The table lists 7 crystals that contain nitrogen. For each one it gives the maximum zone-centre phonon frequency without LO shift and density. All values were calculated with PBE+D3(BJ) in CP2K.

```
crystal	structure	max. phonon at Γ, no LO shift (cm⁻¹)	density (g/cm³)
Ga4PN3	P-43m	554.4	5.352
GaIn2AsN2	Imm2	554.0	6.228
In2SbN	P-4m2	390.3	6.253
InAlN2	P3m1	712.2	5.395
ZnGeN2	P-6m2	636.3	5.234
In2AsN	P-4m2	403.6	6.108
In2PN	P-4m2	431.4	5.561
```

There is a clear trend. A higher density tends to come with a lower maximum zone-centre phonon frequency without LO shift. A few crystals may break it. The tendency does not hold for GaIn2AsN2 and In2AsN. With 6.228 g/cm³ against 6.108 g/cm³, GaIn2AsN2 has the higher density, but with 554.0 cm⁻¹ against 403.6 cm⁻¹, its maximum zone-centre phonon frequency without LO shift is higher. The density climbs steadily in the series In2PN 5.561 g/cm³, In2AsN 6.108 g/cm³, In2SbN 6.253 g/cm³. Each step replaces one element with the next one down the same group. Similar density does not mean similar maximum zone-centre phonon frequency without LO shift. GaIn2AsN2 and In2SbN show this, with a density of 6.228 g/cm³ and 6.253 g/cm³ but a maximum zone-centre phonon frequency without LO shift of 554.0 cm⁻¹ and 390.3 cm⁻¹. In2SbN has the highest density in the table, at 6.253 g/cm³. ZnGeN2 has the lowest, at 5.234 g/cm³.